Table of lattice parameter a and elastic constant C33 for crystals of space group P-42m that contain sulfur

This table holds calculated values of the lattice parameter a and elastic constant C33 for 6 crystals of space group P-42m that contain sulfur. All calculations used PET-OMat-S and were run in UPET. Calculations of this kind do not show whether all of these crystals can be made, and some of them exist only on paper.

| crystal | a (Å) | C33 (GPa) |
|---|---|---|
| CaCdCu4Sn2S8 | 5.7359 | 69 |
| Zn2CdHgS4 | 5.6646 | 81 |
| ZnIn2S4 | 5.6335 | 54 |
| MgCdCu4Sn2S8 | 5.5861 | 81 |
| Cu2AuAsS4 | 5.4708 | 83 |
| Ga2FeS4 | 5.2276 | 65 |

The largest lattice parameter a belongs to CaCdCu4Sn2S8, at 5.7359 Å. The smallest belongs to Ga2FeS4, at 5.2276 Å. The lattice parameter a does not follow the elastic constant C33 in any clear way in this set. Splitting the table helps here: 3 crystals contain cadmium, with a mean lattice parameter a of 5.6622 Å, while the other crystals average 5.4440 Å.